The table below lists the formation energy and density of 8 crystals of space group P2_1, which I calculated with PBEsol in GPAW.

```
crystal  formation energy (eV/atom)  density (g/cm³)
TiNbNO3                     -2.4605             5.56
LiAgSe                      -0.6105             5.88
Al2CoNi                     -0.5246             5.96
Co2SiGe                     -0.4839             8.03
InCo2P                      -0.2130             8.11
NbGaSi2                     -0.2081             6.04
InCo2As                     -0.0263             9.18
InCo2Sb                      0.0629             9.76
```

Sorting by density roughly sorts by formation energy too, since higher densities tend to come with higher formation energies. I note Co2SiGe against NbGaSi2 as an exception: the density is 8.03 g/cm³ vs. 6.04 g/cm³, so the density of Co2SiGe is higher, while its formation energy, -0.4839 eV/atom, is lower than the -0.2081 eV/atom I get for NbGaSi2.